The table below gives the maximum shift of a host atom and outward shift of the neighbours of 9 tellurium vacancies in crystals that contain tellurium, all calculated with PET-OMat-S+D3(BJ) in UPET 0.3.1.

| crystal | crystal structure | defect | max. shift of a host atom (Å) | mean outward shift of neighbours (Å) |
|---|---|---|---|---|
| MgZn2TeSe2 | Cmc2_1 | Te vacancy, cell of 23 atoms | 1.134 | -0.19 |
| ZnTe | P6_3mc | Te vacancy (site 2 of 2), cell of 31 atoms | 1.067 | -0.16 |
| Bi4Te3S3 | Cm | Te vacancy (next to 6 Bi), cell of 29 atoms | 0.390 | -0.23 |
| BiTeCl | P6_3mc | Te vacancy, +1.6% biaxial strain in the (0001) plane, cell of 23 atoms | 0.372 | -0.20 |
| Bi2Sb2Te5S | C2/m | Te vacancy (next to 4 Bi and 2 Sb), cell of 29 atoms | 0.367 | -0.25 |
| Bi2SbTe3 | P3m1 | Te vacancy (site 3 of 6), cell of 35 atoms | 0.204 | -0.13 |
| Sb2Te3 | R-3m | Te vacancy (6-fold site), cell of 34 atoms | 0.165 | -0.02 |
| MoTeS | P-3m1 | Te vacancy (site 1 of 2), cell of 35 atoms | 0.091 | -0.08 |
| Mo4Te3S5 | P3m1 | Te vacancy (site 1 of 3), cell of 35 atoms | 0.029 | 0.00 |

The outward shift of the neighbours ranges from -0.25 Å for the Te vacancy in Bi2Sb2Te5S up to 0.00 Å for the Te vacancy in Mo4Te3S5. There is a general tendency for the maximum shift of a host atom to be smaller where the outward shift of the neighbours is larger. The Te vacancy in MgZn2TeSe2 goes against this: its outward shift of the neighbours is larger than that of the Te vacancy in Bi2Sb2Te5S (-0.19 Å against -0.25 Å), yet its maximum shift of a host atom is larger (1.134 Å against 0.367 Å). The 4 crystals that contain bismuth have a mean outward shift of the neighbours of -0.20 Å, compared with -0.09 Å for the rest.